Films that contain tungsten, calculated surface energy and mean nearest-neighbour distance

Listed below are the surface energy and mean nearest-neighbour distance of 9 films that contain tungsten. All values were obtained from calculations with PET-OMat-S in UPET.

| crystal | crystal structure | film | surface energy (J/m²) | mean nearest-neighbour distance (Å) |
|---|---|---|---|---|
| Nb5W2(100) | I4/mmm | 6.4 Å | 2.7 | 2.71 |
| NbWMo2(010) | Cmmm | 9.0 Å | 2.7 | 2.71 |
| W6Mo(110) | C2/m | 13.0 Å | 3.4 | 2.67 |
| FeW3(110) | Fm-3m | 6.5 Å | 2.8 | 2.61 |
| WSi2(101) | I4/mmm | 14.8 Å | 2.1 | 2.59 |
| WMoSi4(100) | Cmmm | 11.2 Å | 2.0 | 2.55 |
| WP(100) | Pnma | 5.7 Å | 2.1 | 2.45 |
| RuWN(100) | P4/nmm | 4.2 Å | 2.1 | 2.00 |
| NbWSi2C4(11-20) | P3m1 | 7.8 Å | 1.8 | 1.91 |

The surface energy ranges from 1.8 J/m² for NbWSi2C4(11-20) to 3.4 J/m² for W6Mo(110). For most entries, a larger mean nearest-neighbour distance is accompanied by a higher surface energy. This does not hold for WMoSi4(100) and RuWN(100). The mean nearest-neighbour distance of WMoSi4(100) is larger (2.55 Å against 2.00 Å), but its surface energy is lower (2.0 J/m² against 2.1 J/m²). Although the mean nearest-neighbour distance of FeW3(110) (2.61 Å) is close to that of WSi2(101) (2.59 Å), their surface energy differs clearly: 2.8 J/m² against 2.1 J/m².